This screening covered 12 crystals of space group P4/mmm that contain selenium. Their minimum direct gaps were computed with PBE in Quantum ESPRESSO 7.5 and are collected in the table. Mean atomic masses were not computed in this study but derived from the formulas.

| crystal | minimum direct gap (eV) | mean atomic mass (u) |
|---|---|---|
| Pb6TeSe2S3 | 0.225 | 135 |
| Pb2SeS | 0.368 | 131 |
| CaPbSe2 | 0.755 | 101 |
| KLaHf2Se6 | 0.614 | 101 |
| Ba3ZnP2Se | 0.824 | 88 |
| ZrPbSeO2 | 1.168 | 82 |
| BaSrSeO | 1.704 | 80 |
| NaLiLa2Se4 | 0.681 | 78 |
| Li4PbSe2I2 | 0.871 | 72 |
| Sr2SeS | 2.361 | 72 |
| BaCaSeO | 1.627 | 68 |
| SrLi4Se2Br2 | 2.719 | 48 |

On the whole, the larger the minimum direct gap, the lower the mean atomic mass. The rule does not hold for every pair. Although BaSrSeO has the larger minimum direct gap (1.704 eV, compared with 0.871 eV for Li4PbSe2I2), its mean atomic mass of 80 u is higher than the 72 u of Li4PbSe2I2. At the two ends of the minimum direct gap range stand SrLi4Se2Br2, at the top with 2.719 eV, and Pb6TeSe2S3, at the bottom with 0.225 eV.